Below are calculated values of the Fermi velocity and net spin moment per atom for 9 crystals that contain titanium, obtained with PBE in SIESTA. All structures were relaxed with PBEsol before these calculations. The mean atomic mass is not a result of the calculations but follows directly from the formula.

\begin{tabular}{lrrrr}
\hline
crystal & structure & mean Fermi velocity (×10⁵ m/s) & mean atomic mass (u) & net moment per atom (μB) \\
\hline
TiAg2Au & P4/mmm & 3.20 & 115 & 0.28 \\
TiAg3 & I4/mmm & 3.06 & 93 & 0.16 \\
TiCoSb & half-Heusler & 1.28 & 76 & 0.07 \\
TiCo & P4/nmm & 2.21 & 53 & 0.52 \\
TiAu2 & I4/mmm & 2.29 & 147 & 0.12 \\
TiTaCu2 & P4/mmm & 2.05 & 89 & 0.05 \\
TiCrN2 & P4/mmm & 5.64 & 32 & 0.62 \\
TiCo2Sn & Heusler & 2.98 & 71 & 0.48 \\
TiCu2Au & P4/mmm & 2.64 & 93 & 0.13 \\
\hline
\end{tabular}

At one end of the range sits TiCrN2, whose Fermi velocity is 5.64 ×10⁵ m/s, and at the other end sits TiCoSb, with 1.28 ×10⁵ m/s. The net spin moment per atom tends to follow the Fermi velocity, being larger for most crystals whose Fermi velocity is higher. A counterexample is TiAg3, whose Fermi velocity (3.06 ×10⁵ m/s) is higher than that of TiCo (2.21 ×10⁵ m/s) but whose net spin moment per atom (0.16 μB) is smaller than the value for TiCo (0.52 μB).